# Computed densities of states near the Fermi level for a set of crystals that contain carbon

This table gives calculated densities of states near the Fermi level for 12 crystals that contain carbon. The method is rVV10, and the program is Quantum ESPRESSO. Before these calculations, all structures were relaxed with a different method, r2SCAN. No calculation enters the mean atomic mass, which is fixed by the formula of each crystal.

<table>
<tr><th>crystal</th><th>structure</th><th>DOS within 0.2 eV of the Fermi level (states/eV per atom)</th><th>mean atomic mass (u)</th></tr>
<tr><td>Ti2Mo2CN3</td><td>R3m</td><td>0.511</td><td>42.7</td></tr>
<tr><td>HfVCN</td><td>R3m</td><td>0.464</td><td>63.9</td></tr>
<tr><td>ZrVCN</td><td>R3m</td><td>0.464</td><td>42.0</td></tr>
<tr><td>Nb2CS</td><td>P6_3/mmc</td><td>0.451</td><td>57.5</td></tr>
<tr><td>Ta2CS</td><td>P6_3/mmc</td><td>0.403</td><td>101.5</td></tr>
<tr><td>TaWSi2C4</td><td>P3m1</td><td>0.398</td><td>58.6</td></tr>
<tr><td>Hf2Ti2CN3</td><td>R3m</td><td>0.367</td><td>63.3</td></tr>
<tr><td>Zr2Ti2CN3</td><td>R3m</td><td>0.361</td><td>41.5</td></tr>
<tr><td>TiTaSi2C4</td><td>P3m1</td><td>0.298</td><td>41.6</td></tr>
<tr><td>Hf3C2</td><td>P6_3/mmc</td><td>0.278</td><td>111.9</td></tr>
<tr><td>Ge3Sn2C3</td><td>P3m1</td><td>0.135</td><td>61.4</td></tr>
<tr><td>Si5Ge4C</td><td>R3m</td><td>0.062</td><td>44.3</td></tr>
</table>

The density of states near the Fermi level ranges from 0.062 states/eV per atom for Si5Ge4C to 0.511 states/eV per atom for Ti2Mo2CN3. Knowing the density of states near the Fermi level of a crystal here says little about its mean atomic mass.